### A table of band gap, density and mean nearest-neighbour distance for crystals that contain magnesium

Consider the 17 crystals that contain magnesium in the table below, whose band gap, density and mean nearest-neighbour distance have been obtained from PBE calculations run in ABINIT. The mean atomic mass is fixed by the formula, so it is not among the calculated results. With PBE, calculated band gaps usually come out smaller than the measured values.

| crystal | structure | band gap (eV) | density (g/cm³) | mean atomic mass (u) | mean nearest-neighbour distance (Å) |
|---|---|---|---|---|---|
| MgCO3 | R-3c | 5.0 | 2.907 | 16.9 | 1.46 |
| BaNa2MgPNO8 | P3 | 4.4 | 3.671 | 27.2 | 1.73 |
| Mg3ZnO4 | Cm | 2.6 | 3.435 | 25.3 | 1.99 |
| MgMnO3 | cubic perovskite | 0.0 | 4.161 | 25.4 | 2.00 |
| MgVO3 | cubic perovskite | 0.0 | 3.894 | 24.6 | 2.03 |
| MgZnF4 | I4_1md | 4.6 | 3.887 | 27.6 | 2.03 |
| SrMgTaAlO6 | F-43m | 2.0 | 5.966 | 41.6 | 2.07 |
| MgZnO2 | P4/mmm | 1.4 | 5.099 | 30.4 | 2.14 |
| MgSnO3 | cubic perovskite | 0.8 | 4.840 | 38.2 | 2.18 |
| MgCuN | half-Heusler | 0.0 | 4.925 | 34.0 | 2.23 |
| CaMgF4 | P4/mmm | 6.2 | 3.182 | 23.4 | 2.25 |
| MgAu2C2 | P-3m1 | 0.0 | 10.159 | 88.5 | 2.28 |
| Mg3ZnS4 | Cm | 2.8 | 2.471 | 33.3 | 2.41 |
| MgSe | rock salt | 1.7 | 4.102 | 51.6 | 2.75 |
| Li2MgI4 | P-42m | 3.6 | 3.416 | 78.0 | 2.78 |
| Mg3CdTe4 | P-43m | 1.8 | 4.134 | 87.0 | 2.83 |
| BaMgS2 | R-3m | 2.0 | 3.743 | 56.4 | 2.85 |

The mean nearest-neighbour distance ranges from 1.46 Å for MgCO3 up to 2.85 Å for BaMgS2. Broadly speaking, the crystals with a larger mean nearest-neighbour distance are also those with a higher mean atomic mass, though the link is a tendency rather than a rule.

One exception is CaMgF4 compared with MgZnF4. Its mean nearest-neighbour distance of 2.25 Å exceeds the 2.03 Å of MgZnF4, while its mean atomic mass of 23.4 u is lower than the 27.6 u of MgZnF4. Likewise, MgVO3 has a larger mean nearest-neighbour distance than BaNa2MgPNO8 (2.03 Å versus 1.73 Å), but its mean atomic mass is lower, with 24.6 u for MgVO3 compared with 27.2 u for BaNa2MgPNO8. Compare CaMgF4 and MgAu2C2. Their mean nearest-neighbour distance is almost equal (2.25 Å and 2.28 Å), while the mean atomic mass is 23.4 u for the first and 88.5 u for the second.